The longitudinal speed of sound, minimum optical phonon frequency, Poisson's ratio and Debye temperature of crystals that contain platinum

Listed below are the longitudinal speed of sound, minimum optical phonon frequency, Poisson's ratio and Debye temperature of 13 crystals that contain platinum, as calculated in UPET with PET-OMat-S.

| crystal | longitudinal speed of sound (km/s) | min. optical phonon at Γ (cm⁻¹) | Poisson's ratio | elastic Debye temperature (K) |
|---|---|---|---|---|
| Pt2Bi3 (P6_3/mmc) | 3.0 | 29.64 | 0.396 | 140.3 |
| TaPt3 (Cu3Au type) | 4.3 | 94.44 | 0.400 | 233.1 |
| CoCuAgPt (Pmmm) | 3.9 | 96.92 | 0.384 | 236.4 |
| YPt3B (R-3m) | 4.1 | -135.30 | 0.380 | 238.7 |
| Cu2AgPt (R-3m) | 4.2 | 53.64 | 0.349 | 276.7 |
| CoPt2Si6 (Immm) | 5.1 | 84.66 | 0.406 | 276.8 |
| Mn2PdPt (Pmmm) | 4.1 | 101.97 | 0.318 | 284.4 |
| NiPtW2 (Pmm2) | 4.7 | 73.22 | 0.335 | 322.2 |
| TaNi2PtSi4 (Pm) | 5.1 | 82.07 | 0.365 | 323.9 |
| V2Co3PtSi2 (Pm) | 5.2 | 72.33 | 0.364 | 346.8 |
| CoPdPtW (Pmmm) | 4.9 | 39.76 | 0.310 | 353.2 |
| FePtSi4 (R-3m) | 5.6 | 75.11 | 0.363 | 354.0 |
| Co3Pt (Cu3Au type) | 4.5 | 109.91 | 0.168 | 400.8 |

Of the crystals in the table, Co3Pt has the highest minimum optical phonon frequency (109.91 cm⁻¹) and YPt3B the lowest (-135.30 cm⁻¹). Within this table, the minimum optical phonon frequency and the Debye temperature show no clear relation to each other.

The negative entries in the table below are to be read as imaginary frequencies, which show that the structure, as given, is not dynamically stable.